### Crystals that contain bismuth: mean nearest-neighbour distance and density

The data set covers 15 crystals that contain bismuth. Their mean nearest-neighbour distance and density are computed values, from r2SCAN calculations run in VASP 6.6.1. Unlike the other columns, the mean atomic mass comes straight from the composition and involves no calculation of the crystal.

| crystal | mean atomic mass (u) | mean nearest-neighbour distance (Å) | density (g/cm³) |
|---|---|---|---|
| V2Fe2BiAs (P-4m2) | 82.91 | 2.443 | 8.992 |
| KLiBi2O6 (R3m) | 56.00 | 2.137 | 6.284 |
| La4BiSbO4 (P4/nmm) | 95.04 | 2.628 | 6.762 |
| Al2BiSb (R3m) | 96.18 | 2.701 | 5.155 |
| InBi (P2/m) | 161.90 | 3.130 | 8.939 |
| LuPtBi (half-Heusler) | 193.01 | 2.870 | 13.210 |
| Al3GaBiAs3 (R3m) | 73.05 | 2.489 | 4.860 |
| Sn2Bi2Se5 (Cm) | 116.69 | 2.806 | 6.450 |
| PdBi (Cmc2_1) | 157.70 | 2.875 | 12.163 |
| BiSb3 (R-3m) | 143.56 | 2.937 | 7.203 |
| GeBi2Te4 (I-4m2) | 143.00 | 3.044 | 7.067 |
| LaAl2Bi5O12 (Cm) | 71.49 | 2.013 | 7.877 |
| InAuPdBi (F-43m) | 156.80 | 3.032 | 12.134 |
| YBi3Cl12 (Im-3m) | 71.33 | 2.666 | 3.069 |
| BiTeF (P6_3mc) | 118.53 | 2.700 | 7.080 |

The values of mean nearest-neighbour distance span from 2.013 Å (LaAl2Bi5O12) up to 3.130 Å (InBi). Sorting the table by mean atomic mass shows that the mean nearest-neighbour distance is mostly larger where the mean atomic mass is higher, though not in every case.

LuPtBi and GeBi2Te4 go against this tendency. The mean atomic mass of LuPtBi is higher (193.01 u compared with 143.00 u), but its mean nearest-neighbour distance, at 2.870 Å, is smaller than the 3.044 Å of GeBi2Te4. The same holds for V2Fe2BiAs compared with YBi3Cl12: although the mean atomic mass of V2Fe2BiAs (82.91 u) is higher than that of YBi3Cl12 (71.33 u), the mean nearest-neighbour distance of V2Fe2BiAs is smaller, at 2.443 Å against 2.666 Å. These calculations do not show whether all of these crystals can be made, and some of them exist only on paper.